Calculations with vdW-DF-cx in VASP 6.6.1 were carried out for 10 crystals of three elements, and the resulting effective hole mass and minimum direct gap are collected in the table. The structures used were not relaxed with the present method but had been relaxed earlier with PBE. The mean atomic mass in the table is not a result of the calculations but follows directly from the formula.

| crystal | structure | hole mass (mₑ) | minimum direct gap (eV) | mean atomic mass (u) |
|---|---|---|---|---|
| K4NaCl5 | C2/m | 1.775 | 5.1 | 35.66 |
| PbTiO3 | P4mm | 0.585 | 2.9 | 60.61 |
| MgGeO2 | C2/m | 1.454 | 2.7 | 32.23 |
| Zn4BeS5 | I-4m2 | 0.405 | 2.3 | 43.08 |
| MgZnO2 | Cm | 0.854 | 1.9 | 30.42 |
| Al5As2P3 | Imm2 | 0.303 | 1.4 | 37.77 |
| Zn4BeTe5 | I-4m2 | 0.207 | 1.3 | 90.85 |
| Mg2Zn3O5 | R3m | 0.808 | 1.3 | 32.47 |
| HfSiC2 | P6_3mc | 0.415 | 1.1 | 57.65 |
| Zn3Te2Se | Cmc2_1 | 0.202 | 0.9 | 88.39 |

The smallest effective hole mass is obtained for Zn3Te2Se (0.202 mₑ) and the largest effective hole mass for K4NaCl5 (1.775 mₑ). A larger effective hole mass mostly goes together with a lower mean atomic mass in this table. An exception is found for PbTiO3 and Al5As2P3: PbTiO3 has the larger effective hole mass of the two (0.585 mₑ against 0.303 mₑ), yet its mean atomic mass is higher (60.61 u against 37.77 u). A further exception is found for K4NaCl5 and MgZnO2: K4NaCl5 has the larger effective hole mass of the two (1.775 mₑ against 0.854 mₑ), yet its mean atomic mass is higher (35.66 u against 30.42 u).